We calculated mean nearest-neighbour distance and surface energy for 9 films with (010) faces with PET-MAD-S 1.6+D3(BJ). UPET 0.3.1 was used for all runs. The results are listed below.

\begin{tabular}{lrrrr}
\hline
crystal & crystal structure & film & mean nearest-neighbour distance (Å) & surface energy (J/m²) \\
\hline
Li5AlO4(010) & Pmmn & 9.6 Å & 1.812 & 1.41 \\
ZnGeN2(010) & Pna2\_1 & 13.0 Å & 1.865 & 2.09 \\
LaNbO4(010) & C2/c & 11.4 Å & 1.949 & 1.18 \\
MgCd3O4(010) & Amm2 & 13.0 Å & 2.045 & 1.04 \\
Cd4SeS3(010) & Cm & 4.2 Å & 2.475 & 0.46 \\
BaGa2As2(010) & P2\_1/c & 15.2 Å & 2.594 & 1.01 \\
CsGeBr2Cl(010) & Cm & 4.0 Å & 2.658 & 0.19 \\
PdPtTe4(010) & P2\_1/c & 10.2 Å & 2.700 & 0.40 \\
RbInBr4(010) & P2\_1/c & 3.6 Å & 2.719 & 0.25 \\
\hline
\end{tabular}

The highest surface energy is found for ZnGeN2(010), with 2.09 J/m². The lowest is found for CsGeBr2Cl(010), with 0.19 J/m². A larger mean nearest-neighbour distance tends to go with a lower surface energy. This is a tendency, not a strict rule. ZnGeN2(010) and Li5AlO4(010) go against this tendency. ZnGeN2(010) has the larger mean nearest-neighbour distance of the two (1.865 Å against 1.812 Å). Yet its surface energy is higher: 2.09 J/m² against 1.41 J/m².